The minimum direct gap and ionisation energy of films with (001) faces from calculation

For 6 films with (001) faces, the table gives the minimum direct gap and ionisation energy as calculated with PBE+rVV10L in VASP. The structures had been relaxed with PBEsol before these calculations.

```
crystal	crystal structure	film	minimum direct gap (eV)	ionisation energy (eV)
SiO2(001)	P4_32_12	7.0 Å	3.493	8.1
ZrGeO4(001)	I4_1/a	10.5 Å	3.890	7.5
Al2O3(001)	C2/m	21.9 Å	2.856	6.6
MgZr2O5(001)	Cmcm	5.2 Å	3.716	5.4
CdS2(001)	Pa-3	6.3 Å	1.635	5.1
BaSe(001)	rock salt	16.4 Å	1.739	4.3
```

Crystals with a higher ionisation energy tend to have a larger minimum direct gap. SiO2(001) runs against this tendency: its ionisation energy is higher than that of ZrGeO4(001) (8.1 eV vs. 7.5 eV), but its minimum direct gap is smaller (3.493 eV vs. 3.890 eV). The ionisation energy ranges from 4.3 eV for BaSe(001) to 8.1 eV for SiO2(001).